# Calculated volume per atom and density of crystals of space group P4/mmm

We calculated the volume per atom and density for 8 crystals of space group P4/mmm with PBE in the unnamed plane-wave code, and the results are listed below. One column is different from the rest: the mean atomic mass follows from the formula and is not a calculated result.

```
crystal,volume per atom (Å³),density (g/cm³),mean atomic mass (u)
Be2Ir,12.6,9.24,70.1
Ta2Ga3,18.8,10.07,114.2
GaIn3P4,20.3,5.49,67.3
GdTaO2,25.4,6.05,92.5
La2TaO2,28.3,5.77,98.2
GaInSe,28.7,5.09,87.8
MgTlSe,29.4,5.79,102.6
RbHg,68.0,3.50,143.0
```

There is a tendency here: a higher density usually goes along with a smaller volume per atom. MgTlSe and GaIn3P4 go against this. With 5.79 g/cm³, MgTlSe has the higher density (for GaIn3P4 it is 5.49 g/cm³), but the volume per atom of MgTlSe, 29.4 Å³, is larger than that of GaIn3P4, 20.3 Å³. The atoms in MgTlSe weigh 102.6 u on average, while those in GaIn3P4 weigh 67.3 u. This difference in mass is why MgTlSe is denser, even with its larger volume per atom. Of all the crystals in the table, Ta2Ga3 has the highest density, 10.07 g/cm³, and RbHg has the lowest, 3.50 g/cm³.